The table lists the gap between filled and empty levels, distance to the site's neighbours and change in volume per atom of 8 germanium-doped crystals, as calculated with PBEsol in the unnamed code.

\begin{tabular}{lrrrrr}
\hline
crystal & crystal structure & defect & gap between filled and empty levels (eV) & mean distance to neighbours (Å) & change in volume (\%) \\
\hline
SiO2 & P6\_322 & Ge-doped, cell of 36 atoms & 5.13 & 1.7321 & 0.543 \\
Sr2SnO4 & Cmce & Ge-doped, cell of 28 atoms & 2.90 & 1.9282 & -3.214 \\
CdSnO3 & Pnma & Ge-doped, cell of 40 atoms & 0.85 & 1.9505 & -1.812 \\
Ga5AsP4 & Cm & Ge-doped, cell of 30 atoms & 0.00 & 2.3941 & 0.397 \\
Al2Ga2InAs5 & R3m & Ge-doped, cell of 40 atoms & 0.00 & 2.4466 & 0.106 \\
AlGaInAsP2 & Cm & Ge-doped, cell of 36 atoms & 0.00 & 2.4523 & 0.682 \\
In4SbAsP2 & Cm & Ge-doped, cell of 32 atoms & 0.00 & 2.6098 & -1.375 \\
Sr3SiO & Pnma & Ge-doped, cell of 40 atoms & 0.28 & 3.3400 & 0.094 \\
\hline
\end{tabular}

For the 4 crystals that contain oxygen, the gap between filled and empty levels averages 2.29 eV. The other crystals average 0.00 eV. The gap between filled and empty levels broadly runs against the distance to the site's neighbours: where the distance to the site's neighbours is larger, the gap between filled and empty levels is mostly smaller. The tendency does not hold for every pair. For Ge-doped Sr3SiO, the distance to the site's neighbours is larger than for Ge-doped Ga5AsP4 (3.3400 Å and 2.3941 Å), but the gap between filled and empty levels is larger (0.28 eV and 0.00 eV).